# Calculated volume per atom and minimum optical phonon frequency of crystals that contain magnesium

We computed the volume per atom and minimum optical phonon frequency of 13 crystals that contain magnesium with PET-OMat-S in UPET. The values are listed below.

| crystal | volume per atom (Å³) | min. optical phonon at Γ (cm⁻¹) |
|---|---|---|
| MgAl2 (CdI2 type) | 18.2 | 121.9 |
| Li3Mg (P6_3/mmc) | 20.1 | 72.4 |
| MgCdSe2 (P3m1) | 28.4 | 46.8 |
| MgZnSeS (P3m1) | 23.4 | 69.7 |
| Mg2ZnAs2 (I4/mmm) | 23.6 | 11.9 |
| MgZn3O4 (P3m1) | 12.4 | 75.0 |
| Mg2CdHg3O6 (P3m1) | 13.0 | -114.3 |
| Mg2AlTl (F-43m) | 22.7 | 94.8 |
| Mg4CdSnO6 (P-3m1) | 11.3 | -57.4 |
| Mg4TiSiO8 (P3m1) | 11.2 | 124.4 |
| LiMgAs (P4/nmm) | 17.6 | 108.1 |
| Mg2As2O7 (C2/m) | 12.3 | -97.8 |
| Li2MgPb (P6_3/mmc) | 22.7 | -66.8 |

The minimum optical phonon frequency does not follow the volume per atom in any obvious way here. At the two ends of the range in volume per atom are MgCdSe2, with 28.4 Å³, and Mg4TiSiO8, with 11.2 Å³. If the table is split into the 5 crystals that contain oxygen and the others, the mean volume per atom is 12.0 Å³ for the first group and 22.1 Å³ for the second. A negative frequency in this table is to be read as an imaginary one. This indicates that the structure, as given, is not a stable form.